The table covers 21 point defects in crystals that contain tin. Its columns give the change in volume per atom and density of states near the Fermi level, as calculated with PBEsol in the unnamed plane-wave code.

\begin{tabular}{lrrrr}
\hline
crystal & crystal structure & defect & change in volume (\%) & DOS within 0.4 eV of the Fermi level (states/eV per atom) \\
\hline
Ti5Sn3 & P6\_3/mcm & Zr-doped, cell of 32 atoms & 0.81 & 0.90 \\
Mn3SnC & Pm-3m & N-doped, cell of 35 atoms & -0.33 & 0.80 \\
ZrSn3Te8 & R-3m & 6.25\% As & -0.93 & 0.58 \\
Ni2CuAu3Sn2 & Amm2 & Ag-doped, cell of 32 atoms & -0.46 & 0.52 \\
Ba5Ga5Sn & P-6m2 & Y-doped, cell of 33 atoms & -2.32 & 0.44 \\
Pt3Sn & Cmmm & As-doped, −1.5\% biaxial strain in the (110) plane, cell of 32 atoms & -0.17 & 0.44 \\
In2AuSn2 & C222 & 25\% As & -2.61 & 0.41 \\
LiPd2Sn & Heusler & Zn-doped, cell of 32 atoms & 0.49 & 0.40 \\
AuSn & Cmcm & As-doped, −1.5\% biaxial strain in the (11-20) plane, cell of 32 atoms & -0.69 & 0.36 \\
CuAuSn2 & P312 & 11.1\% Ag & 1.09 & 0.36 \\
Au5Sn & R32 & Hf-doped, cell of 24 atoms & 0.87 & 0.34 \\
PtSn3P2 & P1 & 25\% Ge & 1.56 & 0.30 \\
CuAg5Sn2 & Pm & 25\% Cd & -1.33 & 0.29 \\
Y2Al3SiSn & Cm & Sb-doped, cell of 28 atoms & -0.03 & 0.28 \\
MnCu2SnS4 & I-42m & Ni-doped, cell of 32 atoms & -0.95 & 0.27 \\
CdAg5Sn2 & Pmm2 & Zn-doped, cell of 32 atoms & -0.99 & 0.27 \\
Ge5Sn3 & Pm & 16.7\% Sb & 1.28 & 0.26 \\
GeSn & P3m1 & In-doped, cell of 24 atoms & -0.63 & 0.16 \\
SiGe3Sn2 & P3m1 & As-doped, cell of 24 atoms & 0.58 & 0.16 \\
SiGeSn2 & P3m1 & B-doped, cell of 32 atoms & -2.83 & 0.14 \\
Si3Ge2SnC2 & P3m1 & Al-doped, cell of 32 atoms & 0.25 & 0.09 \\
\hline
\end{tabular}

Among these crystals, the density of states near the Fermi level is highest for Zr-doped Ti5Sn3 and lowest for Al-doped Si3Ge2SnC2. The values are 0.90 states/eV per atom and 0.09 states/eV per atom. No clear link between the density of states near the Fermi level and the change in volume per atom appears in these data. Averaged over the 5 crystals that contain germanium, the density of states near the Fermi level is 0.16 states/eV per atom. Averaged over the others, it is 0.43 states/eV per atom.